For 11 crystals of space group P-3m1 that contain selenium, the volume per atom and maximum zone-centre phonon frequency without LO shift were calculated with PBE, using VASP, and are collected in the following table.

| crystal | volume per atom (Å³) | max. phonon at Γ, no LO shift (cm⁻¹) |
|---|---|---|
| Hg3SeS2 | 22.61 | 192 |
| Cd2PbSe2S | 24.61 | 201 |
| MgCd2Se2S | 21.80 | 274 |
| Sn2PbSe3 | 28.56 | 151 |
| MgSn2Se2S | 24.79 | 244 |
| Sn3Se2S | 26.85 | 193 |
| Hg2PbSe2S | 25.11 | 168 |
| Zn2PbSe2S | 21.55 | 213 |
| Mg2GeSe3 | 21.71 | 299 |
| Sn3Te2Se | 31.12 | 136 |
| Mg2CdSe3 | 21.86 | 301 |

A tendency can be seen for the maximum zone-centre phonon frequency without LO shift to be lower where the volume per atom is larger. An exception is seen with Mg2CdSe3 and Zn2PbSe2S: Mg2CdSe3 has the larger volume per atom (21.86 Å³ against 21.55 Å³), yet its maximum zone-centre phonon frequency without LO shift (301 cm⁻¹) is higher than that of Zn2PbSe2S (213 cm⁻¹). Of all crystals listed, Sn3Te2Se has the largest volume per atom, at 31.12 Å³, and Zn2PbSe2S the smallest, at 21.55 Å³.